# The substitution energy, change in volume per atom and distance to the site's neighbours of point defects in crystals that contain tellurium

The table below lists the substitution energy, change in volume per atom and distance to the site's neighbours of 7 point defects in crystals that contain tellurium. All values were calculated with MACE-MPA-0 in MACE.

```json
[
  {"crystal": "ZnHgTeS", "crystal structure": "R3m", "defect": "In-doped, cell of 28 atoms", "substitution energy (eV)": -0.572, "change in volume (%)": 0.490, "mean distance to neighbours (Å)": 2.62},
  {"crystal": "AgInTe2", "crystal structure": "R3m", "defect": "Cu-doped, cell of 28 atoms", "substitution energy (eV)": -0.033, "change in volume (%)": -1.800, "mean distance to neighbours (Å)": 2.60},
  {"crystal": "ZnCu2GeTe4", "crystal structure": "I-42m", "defect": "Ni-doped, cell of 32 atoms", "substitution energy (eV)": 0.294, "change in volume (%)": -0.727, "mean distance to neighbours (Å)": 2.50},
  {"crystal": "Cd2TeSe", "crystal structure": "P3m1", "defect": "P-doped, cell of 36 atoms", "substitution energy (eV)": 0.854, "change in volume (%)": -1.905, "mean distance to neighbours (Å)": 2.52},
  {"crystal": "MgZnCd2Te4", "crystal structure": "Amm2", "defect": "Bi-doped, cell of 32 atoms", "substitution energy (eV)": 1.535, "change in volume (%)": 0.631, "mean distance to neighbours (Å)": 2.82},
  {"crystal": "MgTe", "crystal structure": "wurtzite", "defect": "Ga-doped, cell of 36 atoms", "substitution energy (eV)": 1.697, "change in volume (%)": -0.212, "mean distance to neighbours (Å)": 2.83},
  {"crystal": "Sc2Ge2Te4Se", "crystal structure": "Cm", "defect": "Zn-doped, cell of 36 atoms", "substitution energy (eV)": 2.382, "change in volume (%)": 0.857, "mean distance to neighbours (Å)": 2.98}
]
```

As a general tendency, the distance to the site's neighbours is larger where the change in volume per atom is larger. In-doped ZnHgTeS and Ga-doped MgTe go against this. With 0.490 %, In-doped ZnHgTeS has the larger change in volume per atom (for Ga-doped MgTe it is -0.212 %), but the distance to the site's neighbours of In-doped ZnHgTeS, 2.62 Å, is smaller than that of Ga-doped MgTe, 2.83 Å. The distance to the site's neighbours runs from 2.50 Å for Ni-doped ZnCu2GeTe4 up to 2.98 Å for Zn-doped Sc2Ge2Te4Se.

A quick note on the defects: they are neutral, and the energies refer to atoms exchanged with the pure elements.